### A survey of point defects in crystals that contain silicon: computed maximum gap near the Fermi level and distance to the site's neighbours

Calculations with the unnamed code at the PBEsol level supply the maximum gap near the Fermi level and distance to the site's neighbours of the 8 point defects in crystals that contain silicon assembled in the table.

```
crystal   crystal structure                                                                defect  max. gap near the Fermi level (eV)  mean distance to neighbours (Å)
SiGe                    R3m  Al-doped, +0.5% biaxial strain in the (0001) plane, cell of 32 atoms                                0.30                            2.438
Si9Ge                    Cm                                             P-doped, cell of 30 atoms                                0.51                            2.333
Si5PbN8                R-3m                                             C-doped, cell of 28 atoms                                0.56                            1.940
Cu2SiS3              Cmc2_1                                            As-doped, cell of 36 atoms                                0.91                            2.312
SiC                     R3m                                                               4.17% B                                0.97                            1.946
In2Si2O7              Fd-3m                                            Zn-doped, cell of 44 atoms                                2.03                            1.918
SiGeN2O                P2_1                                            Al-doped, cell of 30 atoms                                3.56                            1.819
SiGeO4                   C2                                            Ga-doped, cell of 36 atoms                                3.82                            1.818
```

Ga-doped SiGeO4 has the smallest distance to the site's neighbours in the table, 1.818 Å, whereas that of Al-doped SiGe, 2.438 Å, is the largest. Taken together, the entries show the maximum gap near the Fermi level falling as the distance to the site's neighbours grows in most cases, so that a larger distance to the site's neighbours mostly goes with a smaller maximum gap near the Fermi level. One pair that goes against it is As-doped Cu2SiS3 and C-doped Si5PbN8. Although As-doped Cu2SiS3 has the larger distance to the site's neighbours, 2.312 Å compared with 1.940 Å, its maximum gap near the Fermi level of 0.91 eV is larger than the 0.56 eV of C-doped Si5PbN8.